For this exercise we calculated the change in volume per atom and density of states near the Fermi level of 11 point defects in crystals that contain ruthenium with r2SCAN, using VASP 6.6.1, and collected the results in the table.

| crystal | crystal structure | defect | change in volume (%) | DOS within 0.4 eV of the Fermi level (states/eV per atom) |
|---|---|---|---|---|
| NbRu3 | Cu3Au type | 11.1% Zr | 0.6 | 1.08 |
| BaRuO3 | P6_3/mmc | Sb-doped, cell of 30 atoms | 2.3 | 0.60 |
| Al2PtRu | Heusler | 25% Ga | 0.8 | 0.34 |
| TaRu3 | Cu3Au type | Mo-doped, cell of 32 atoms | −0.4 | 1.02 |
| IrRu | R-3m | Ni-doped, cell of 32 atoms | −0.5 | 0.93 |
| RuSi | CsCl type | Ge-doped, cell of 32 atoms | 0.7 | 0.13 |
| Ta2NbRu9 | Cmmm | 5.56% Pt | 0.3 | 1.00 |
| RuTe2 | Pa-3 | 25% In | 9.3 | 0.41 |
| RuO2 | rutile | 12.5% N | 0.6 | 0.62 |
| AlRu | CsCl type | 25% Sb | 5.6 | 0.44 |
| Al2CoRu | R-3m | 25% Sn | 7.2 | 0.24 |

The density of states near the Fermi level is highest for NbRu3 with 11.1% Zr, at 1.08 states/eV per atom, and lowest for Ge-doped RuSi, at 0.13 states/eV per atom. In most cases, the crystal with the higher density of states near the Fermi level has the smaller change in volume per atom.

The tendency does not hold for NbRu3 with 11.1% Zr and Ni-doped IrRu. The density of states near the Fermi level of NbRu3 with 11.1% Zr is higher, 1.08 states/eV per atom against 0.93 states/eV per atom, but its change in volume per atom, 0.6 %, is larger than that of Ni-doped IrRu, −0.5 %. A second exception is RuTe2 with 25% In compared with Ge-doped RuSi: the density of states near the Fermi level of RuTe2 with 25% In is higher (0.41 states/eV per atom against 0.13 states/eV per atom), yet its change in volume per atom is larger (9.3 % against 0.7 %). The 3 crystals that contain aluminium have a mean density of states near the Fermi level of 0.34 states/eV per atom, the others one of 0.72 states/eV per atom.